## Calculated band gap, Debye temperature and bulk modulus of crystals of space group C2/c

Below, 9 crystals of space group C2/c are listed together with their band gap, Debye temperature and bulk modulus. All values were computed in the unnamed code with PBEsol.

| crystal | band gap (eV) | elastic Debye temperature (K) | bulk modulus (GPa) |
|---|---|---|---|
| Fe5B2 | 0.00 | 603.6 | 229 |
| Co5B2 | 0.00 | 553.1 | 273 |
| YNbO4 | 3.57 | 502.5 | 154 |
| SbO2 | 2.26 | 434.3 | 92 |
| MgTeH2O5 | 2.46 | 373.2 | 41 |
| NaLiNb2O6 | 3.82 | 362.1 | 80 |
| LaNbS4 | 0.32 | 293.9 | 73 |
| TiO2 | 3.59 | 241.5 | 28 |
| Sr3Si2Sb4 | 0.38 | 226.2 | 36 |

Bulk modulus and Debye temperature are positively correlated in this set: crystals whose bulk modulus is higher mostly have a higher Debye temperature. The trend does not hold for Co5B2 and Fe5B2. Although the bulk modulus of Co5B2, 273 GPa, is higher than that of Fe5B2, 229 GPa, the Debye temperature of Co5B2 (553.1 K) is lower than that of Fe5B2 (603.6 K). No crystal in the table exceeds the bulk modulus of Co5B2 (273 GPa), and none falls below that of TiO2 (28 GPa).